Calculated ionisation energy, electron affinity and minimum direct gap of films with (110) faces

We calculate the ionisation energy, electron affinity and minimum direct gap of 18 films with (110) faces with HSE06, using VASP, and collect the results in the table below. All calculations use geometries relaxed beforehand with PBE.

```json
[
  {"crystal": "InN(110)", "crystal structure": "zinc blende", "film": "7.1 Å", "ionisation energy (eV)": 5.9, "electron affinity (eV)": 4.602, "minimum direct gap (eV)": 1.34},
  {"crystal": "HgSe(110)", "crystal structure": "zinc blende", "film": "6.7 Å", "ionisation energy (eV)": 5.9, "electron affinity (eV)": 4.494, "minimum direct gap (eV)": 1.38},
  {"crystal": "GeSe2(110)", "crystal structure": "I-42d", "film": "8.5 Å", "ionisation energy (eV)": 6.8, "electron affinity (eV)": 4.385, "minimum direct gap (eV)": 2.44},
  {"crystal": "BSb(110)", "crystal structure": "–", "film": "8 Å, Sb at the surface", "ionisation energy (eV)": 5.2, "electron affinity (eV)": 4.274, "minimum direct gap (eV)": 1.68},
  {"crystal": "ZnSnSb2(110)", "crystal structure": "I-42d", "film": "4.5 Å", "ionisation energy (eV)": 5.2, "electron affinity (eV)": 4.145, "minimum direct gap (eV)": 1.32},
  {"crystal": "InSb(110)", "crystal structure": "zinc blende", "film": "7.0 Å", "ionisation energy (eV)": 5.0, "electron affinity (eV)": 4.108, "minimum direct gap (eV)": 1.34},
  {"crystal": "Si7Te2S12(110)", "crystal structure": "–", "film": "14 Å, Te at the surface", "ionisation energy (eV)": 6.4, "electron affinity (eV)": 3.886, "minimum direct gap (eV)": 2.54},
  {"crystal": "CdSe(110)", "crystal structure": "zinc blende", "film": "6.6 Å", "ionisation energy (eV)": 6.2, "electron affinity (eV)": 3.884, "minimum direct gap (eV)": 2.34},
  {"crystal": "GaP(110)", "crystal structure": "zinc blende", "film": "7.8 Å", "ionisation energy (eV)": 5.8, "electron affinity (eV)": 3.850, "minimum direct gap (eV)": 2.59},
  {"crystal": "ZnSe(110)", "crystal structure": "zinc blende", "film": "16.2 Å", "ionisation energy (eV)": 6.3, "electron affinity (eV)": 3.721, "minimum direct gap (eV)": 2.61},
  {"crystal": "MgZn2O3(110)", "crystal structure": "Cmc2_1", "film": "9.7 Å", "ionisation energy (eV)": 6.9, "electron affinity (eV)": 3.394, "minimum direct gap (eV)": 3.50},
  {"crystal": "CdTe(110)", "crystal structure": "zinc blende", "film": "4.7 Å", "ionisation energy (eV)": 5.9, "electron affinity (eV)": 3.191, "minimum direct gap (eV)": 2.71},
  {"crystal": "PbS(110)", "crystal structure": "rock salt", "film": "8.5 Å", "ionisation energy (eV)": 5.1, "electron affinity (eV)": 3.053, "minimum direct gap (eV)": 2.13},
  {"crystal": "HfC(110)", "crystal structure": "zinc blende", "film": "14.3 Å", "ionisation energy (eV)": 3.6, "electron affinity (eV)": 2.737, "minimum direct gap (eV)": 1.08},
  {"crystal": "Mg3ZnO4(110)", "crystal structure": "P4/mmm", "film": "10.7 Å", "ionisation energy (eV)": 6.0, "electron affinity (eV)": 2.052, "minimum direct gap (eV)": 4.37},
  {"crystal": "K6BrCl5(110)", "crystal structure": "P2/m", "film": "3.9 Å", "ionisation energy (eV)": 6.5, "electron affinity (eV)": 1.597, "minimum direct gap (eV)": 4.88},
  {"crystal": "CsI(110)", "crystal structure": "CsCl type", "film": "9.9 Å", "ionisation energy (eV)": 5.6, "electron affinity (eV)": 1.405, "minimum direct gap (eV)": 4.19},
  {"crystal": "KCl(110)", "crystal structure": "rock salt", "film": "15.8 Å", "ionisation energy (eV)": 6.8, "electron affinity (eV)": 1.217, "minimum direct gap (eV)": 5.55}
]
```

- KCl(110) has the largest minimum direct gap in the table, 5.55 eV, and HfC(110) has the smallest, 1.08 eV.
- You can see a tendency for the minimum direct gap to be smaller where the electron affinity is larger.
- GeSe2(110) and HfC(110) go against the tendency. The electron affinity of GeSe2(110) is larger (4.385 eV, compared with 2.737 eV), and still its minimum direct gap is larger: 2.44 eV compared with 1.08 eV.
- Another exception appears for GaP(110) and PbS(110). The electron affinity of GaP(110) is larger than that of PbS(110), at 3.850 eV versus 3.053 eV, but GaP(110) has a larger minimum direct gap: 2.59 eV compared with 2.13 eV.
- Averaged over the 3 crystals that contain antimony, the minimum direct gap comes to 1.45 eV. The other crystals give a mean of 2.91 eV.